# Computed band gaps of selected crystals that contain scandium

In the table, calculated values of the band gaps are given for 13 crystals that contain scandium. The calculations were performed with GPAW at the MS2 level. The crystal structures had been relaxed beforehand with PBE. The mean atomic mass is not a result of the calculations but follows directly from the chemical formula.

| crystal | structure | mean atomic mass (u) | band gap (eV) |
|---|---|---|---|
| ScVB4 | Pmmm | 23 | 0.00 |
| ScAlN2 | P4/mmm | 25 | 1.13 |
| Sc2AlN3 | P-3m1 | 26 | 0.76 |
| ScN | rock salt | 29 | 0.30 |
| YSc2InN4 | P4mm | 44 | 0.75 |
| ScTaB4 | Pmmm | 45 | 0.00 |
| LaScO3 | P3m1 | 46 | 3.83 |
| ScAlBr2Cl4 | P-1 | 47 | 2.56 |
| ScInN2 | P4/mmm | 47 | 0.45 |
| Sc3CuSe2S3 | P-62m | 50 | 1.50 |
| NaLiSc2Se4 | P4/mmm | 54 | 0.19 |
| ScRu3C | Pm-3m | 72 | 0.00 |
| ScZrRu6C2 | P4/mmm | 77 | 0.00 |

No systematic dependence of the band gap on the mean atomic mass can be discerned from these data.